The table below lists the elastic constant C44 and transverse speed of sound of 14 crystals of three elements, calculated with AM05 in SIESTA.

| crystal | C44 (GPa) | transverse speed of sound (km/s) |
|---|---|---|
| Cd2NF (R-3m) | 26.49 | 2.1 |
| Zn2HgS3 (P3m1) | 23.17 | 2.2 |
| Ga2CdS4 (I-4) | 32.84 | 2.4 |
| GaAlSb2 (R3m) | 27.84 | 2.6 |
| GaIn3P4 (P-43m) | 46.97 | 2.8 |
| ZnIn2O4 (spinel) | 69.89 | 3.0 |
| HfRu2Sn (Heusler) | 124.22 | 3.1 |
| BAsO4 (I-4) | 50.09 | 3.3 |
| NbNiSi (half-Heusler) | 81.33 | 3.4 |
| BaNbO3 (cubic perovskite) | 86.76 | 3.9 |
| Zr2BC (R-3m) | 153.78 | 4.3 |
| TaNbC2 (P4/mmm) | 172.83 | 4.3 |
| LiAlSi (half-Heusler) | 61.08 | 5.3 |
| GaBN2 (P-4m2) | 216.13 | 5.8 |

Of the crystals listed, GaBN2 has the highest transverse speed of sound, at 5.8 km/s, while Cd2NF has the lowest, at 2.1 km/s. As a rule, though not without exceptions, a higher elastic constant C44 goes together with a higher transverse speed of sound in this table. One departure from the trend: HfRu2Sn has a higher elastic constant C44 than LiAlSi (124.22 GPa versus 61.08 GPa), while its transverse speed of sound is lower (3.1 km/s versus 5.3 km/s). Likewise, ZnIn2O4 has a higher elastic constant C44 than BAsO4 (69.89 GPa compared with 50.09 GPa), while the transverse speed of sound of ZnIn2O4, 3.0 km/s, is lower than the 3.3 km/s found for BAsO4. A mean transverse speed of sound of 4.5 km/s is found for the 3 crystals that contain boron, compared with 3.2 km/s for the remainder.